We used GPAW 26.7.0 with PBEsol to calculate the mean nearest-neighbour distance and density of 11 crystals of space group R-3m that contain hydrogen. The table shows the values. Unlike the other columns, the mean atomic mass comes from the formula, not from the calculations.

| crystal | mean nearest-neighbour distance (Å) | mean atomic mass (u) | density (g/cm³) |
|---|---|---|---|
| AgHF2 | 1.4710 | 36.7 | 4.4 |
| LaAlH6 | 1.8166 | 21.5 | 3.8 |
| TiNbH4 | 1.9062 | 24.1 | 5.5 |
| ScTiH4 | 1.9208 | 16.1 | 3.4 |
| MgZrH6 | 1.9472 | 15.2 | 3.8 |
| ZrHgH6 | 2.0124 | 37.2 | 7.5 |
| ScZrH4 | 2.0467 | 23.4 | 4.4 |
| Ti2HC | 2.1131 | 27.2 | 4.6 |
| Hf2HC | 2.2696 | 92.5 | 12.8 |
| Zr2HC | 2.2924 | 48.9 | 6.5 |
| Ag2HCl | 2.3302 | 63.0 | 7.2 |

The highest density in the table is that of Hf2HC, 12.8 g/cm³. The lowest is that of ScTiH4, 3.4 g/cm³. The mean atomic mass tends to be higher in crystals whose density is higher.

For TiNbH4 and AgHF2 the order is not as expected. TiNbH4 has a higher density (5.5 g/cm³ against 4.4 g/cm³) and a lower mean atomic mass (24.1 u against 36.7 u). Although AgHF2 has the heavier atoms, its density is lower than that of TiNbH4. This follows from its larger volume per atom, 13.9 Å³ against 7.3 Å³. Crystals that contain carbon (3 of them) have a mean density of 8.0 g/cm³, compared with 5.0 g/cm³ for the others.